## Calculated density of states near the Fermi level, density, Fermi velocity and volume per atom of crystals of space group I4/mmm

The table below lists the density of states near the Fermi level, density, Fermi velocity and volume per atom of 10 crystals of space group I4/mmm, all calculated with LAK in VASP 6.6.1.

```
crystal  DOS within 0.2 eV of the Fermi level (states/eV per atom)  density (g/cm³)  mean Fermi velocity (×10⁵ m/s)  volume per atom (Å³)
AlNi2                                                         0.65              6.8                            3.85                11.694
KO2                                                           1.58              2.5                            1.30                16.009
Hf2Cu                                                         0.42             12.0                            4.10                19.359
KN2                                                           0.61              2.1                            3.42                17.966
KC2                                                           1.30              1.6                            1.09                22.074
NbPd3                                                         0.50             10.4                            4.45                16.381
AlCu2                                                         0.21              6.7                           11.27                12.790
CaMg2                                                         0.45              1.8                            7.59                27.983
Cr2Al                                                         0.75              5.7                            3.14                12.700
Ca                                                            1.35              1.5                            4.55                43.989
```

In these crystals, a higher Fermi velocity generally goes along with a lower density of states near the Fermi level. The trend does not hold for every pair. For Ca the Fermi velocity is 4.55 ×10⁵ m/s, higher than the 3.42 ×10⁵ m/s of KN2, but the density of states near the Fermi level of Ca is 1.35 states/eV per atom, which is higher than the 0.61 states/eV per atom found for KN2.